All entries in the table below, the electron affinity, minimum direct gap and ionisation energy of 8 films that contain silicon, are results of calculations with HSE06@PBE performed in GPAW. Before these calculations, all structures were relaxed with PBEsol.

| crystal | crystal structure | film | electron affinity (eV) | minimum direct gap (eV) | ionisation energy (eV) |
|---|---|---|---|---|---|
| Y2Si2O7(010) | P2_1/c | 5.4 Å | 2.12 | 5.50 | 7.59 |
| HfSiC2(11-20) | P6_3mc | 5.0 Å | 3.35 | 0.92 | 4.26 |
| ZnSiN2(100) | Pna2_1 | 5.2 Å | 2.90 | 3.79 | 6.53 |
| SiO2(101) | rutile | 4.5 Å | 1.76 | 7.15 | 8.91 |
| Li4SiGeO6(010) | Cm | 9.5 Å | 1.41 | 6.03 | 7.34 |
| HfSiO4(010) | Cmmm | 16.3 Å | 5.01 | 3.35 | 8.35 |
| Si6Sb2N4O3(010) | – | 8 Å, Sb at the surface | 2.36 | 2.18 | 4.55 |
| MgSiAs2(110) | I-42d | 12.6 Å | 4.04 | 1.64 | 5.66 |

Crystals with a larger electron affinity mostly show a smaller minimum direct gap, even if a few do not follow this pattern. One exception is HfSiO4(010): its electron affinity of 5.01 eV is larger than that of HfSiC2(11-20) (3.35 eV), but its minimum direct gap, 3.35 eV, is larger than the 0.92 eV of HfSiC2(11-20). The electron affinity is largest for HfSiO4(010) (5.01 eV) and smallest for Li4SiGeO6(010) (1.41 eV).